Calculated distance to the site's neighbours and change in volume per atom of iodine-doped crystals that contain tellurium

This table gives 13 iodine-doped crystals that contain tellurium and their distance to the site's neighbours and change in volume per atom. All values come from PBEsol calculations run in VASP.

```
crystal	crystal structure	defect	mean distance to neighbours (Å)	change in volume (%)
Zn4TeSe2S	Pmm2	I-doped, cell of 32 atoms	2.7802	1.4
Cd4TeSeS2	I-42m	I-doped, cell of 32 atoms	2.9817	1.4
Cd3TeSeS	P3m1	I-doped, cell of 24 atoms	2.9898	1.7
MgTe	wurtzite	I-doped, cell of 36 atoms	2.9981	0.9
MgCd2Te2Se	P3m1	I-doped, cell of 24 atoms	3.0070	2.4
Cd3HgTe3S	Pm	I-doped, cell of 32 atoms	3.0245	1.3
ZnHg3Te4	P-43m	I-doped, cell of 32 atoms	3.0648	1.8
InTe	rock salt	I-doped, cell of 32 atoms	3.1964	1.4
LaTe	rock salt	I-doped, cell of 32 atoms	3.2332	-0.1
NaAuTe	P6_3/mmc	I-doped, cell of 24 atoms	3.2449	1.0
GeSb2Te4	R-3m	I-doped, cell of 28 atoms	3.2514	1.3
BeCd2Te3	P3m1	I-doped, cell of 24 atoms	3.2887	3.2
SnPbTeSe	R3m	I-doped, cell of 28 atoms	3.3393	1.2
```

No clear link between the change in volume per atom and the distance to the site's neighbours appears in these data.